Calculations with PET-OMat-S+D3(BJ), run in UPET, provide the maximum shift of a host atom, outward shift of the neighbours and defect formation energy of the 9 point defects in crystals that contain gallium listed below.

| crystal | crystal structure | defect | max. shift of a host atom (Å) | mean outward shift of neighbours (Å) | defect formation energy (eV) |
|---|---|---|---|---|---|
| Ga3In5Se5S3 | Cm | Ga vacancy (site 1 of 3), cell of 31 atoms | 1.2 | -0.590 | 2.3 |
| Ga3SbAs2 | P3m1 | Sb vacancy, cell of 23 atoms | 0.7 | -0.219 | 2.3 |
| Sc3GaO6 | R-3 | Sc vacancy (site 1 of 2), cell of 39 atoms | 0.5 | 0.105 | 13.9 |
| GaInP2 | P3m1 | In-on-P antisite (next to 3 Ga and 1 In), cell of 36 atoms | 0.2 | 0.183 | 2.5 |
| GaIn2P3 | Imm2 | Ga-on-P antisite (next to 2 Ga and 2 In), cell of 30 atoms | 0.1 | 0.068 | 2.1 |
| AlGaIn2O6 | P-6m2 | Ga-on-In antisite, cell of 30 atoms | 0.1 | -0.129 | -0.3 |
| YGa2InO6 | R3 | Y-on-In antisite, cell of 40 atoms | 0.1 | 0.043 | -4.6 |
| Ga2SeS | – | S-on-Se antisite, sheet, cell of 36 atoms | 0.0 | -0.029 | -0.4 |
| GaInSeS | P3m1 | Se-on-S antisite (next to 3 In), cell of 32 atoms | 0.0 | 0.031 | 0.3 |

A larger maximum shift of a host atom is usually accompanied by a higher defect formation energy in this table. Not every pair follows the trend. The Y-on-In antisite in YGa2InO6, whose maximum shift of a host atom is larger than that of the Se-on-S antisite in GaInSeS (0.1 Å versus 0.0 Å), has a defect formation energy of -4.6 eV, which is lower than the 0.3 eV found for the Se-on-S antisite in GaInSeS. A mean defect formation energy of 0.4 eV is found for the 6 entries that contain indium, against 5.3 eV for the rest of the table. At the upper end of the range of defect formation energies stands the Sc vacancy in Sc3GaO6 with 13.9 eV, and at the lower end the Y-on-In antisite in YGa2InO6 with -4.6 eV.